**Films that contain vanadium: mean nearest-neighbour distance, density of states near the Fermi level and surface energy**

For 10 films that contain vanadium, the table gives the mean nearest-neighbour distance, density of states near the Fermi level and surface energy as calculated with PBE in GPAW.

| crystal | crystal structure | film | mean nearest-neighbour distance (Å) | DOS within 0.2 eV of the Fermi level (states/eV per atom) | surface energy (J/m²) |
|---|---|---|---|---|---|
| NbVAsP(100) | Imm2 | 10.0 Å | 2.44 | 0.8 | 2.304 |
| Ta2V3Si(10-10) | P6_3/mmc | 12.8 Å | 2.55 | 1.1 | 2.732 |
| VPt3(111) | Cu3Au type | 4.5 Å | 2.55 | 1.0 | 1.594 |
| TaVN(100) | P4/nmm | 7.7 Å | 2.07 | 0.8 | 2.992 |
| ScVGe4(110) | F222 | 6.6 Å | 2.56 | 0.6 | 1.080 |
| VNi2(001) | Immm | 11.4 Å | 2.51 | 1.3 | 2.668 |
| TiVGe2(100) | Immm | 7.1 Å | 2.57 | 1.1 | 1.703 |
| VReSi4(100) | C2/m | 7.7 Å | 2.53 | 0.7 | 2.275 |
| NbV(100) | Cmmm | 8.0 Å | 2.58 | 1.3 | 2.273 |
| V2Ga5(100) | P4/mbm | 9.0 Å | 2.60 | 0.9 | 1.489 |

Where the surface energy is higher, the mean nearest-neighbour distance tends to be smaller. Compare Ta2V3Si(10-10) and NbVAsP(100). The surface energy of Ta2V3Si(10-10) is higher, 2.732 J/m² against 2.304 J/m², but its mean nearest-neighbour distance is larger: 2.55 Å against 2.44 Å. V2Ga5(100) has the largest mean nearest-neighbour distance in the table, 2.60 Å, and TaVN(100) has the smallest mean nearest-neighbour distance, 2.07 Å.